Formation energy, minimum direct gap and Debye temperature of crystals that contain carbon, a worked exercise

Consider the following 6 crystals that contain carbon. Their formation energy, minimum direct gap and Debye temperature were calculated using the unnamed plane-wave code at the PBEsol level, and the results are given in the table.

\begin{tabular}{lrrrr}
\hline
crystal & structure & formation energy (eV/atom) & minimum direct gap (eV) & elastic Debye temperature (K) \\
\hline
Si4GeC5 & P3m1 & -0.13 & 2.90 & 1015.6 \\
Si4SnC5 & P3m1 & 0.05 & 2.23 & 871.1 \\
ScGa3C3 & P6\_3/mmc & 0.05 & 1.54 & 674.5 \\
YIn3C3 & P6\_3/mmc & 0.47 & 0.42 & 447.2 \\
ScIn3C3 & P6\_3/mmc & 0.52 & 0.43 & 444.8 \\
LuIn3C3 & P6\_3/mmc & 0.49 & 0.29 & 407.7 \\
\hline
\end{tabular}

Of all the crystals listed, Si4GeC5 has the highest Debye temperature (1015.6 K) and LuIn3C3 the lowest (407.7 K). As a general tendency, where the minimum direct gap is larger, the Debye temperature is higher too. Compare ScIn3C3 with YIn3C3: ScIn3C3 has the larger minimum direct gap, 0.43 eV as against 0.42 eV, and yet its Debye temperature (444.8 K) is lower than that of YIn3C3 (447.2 K).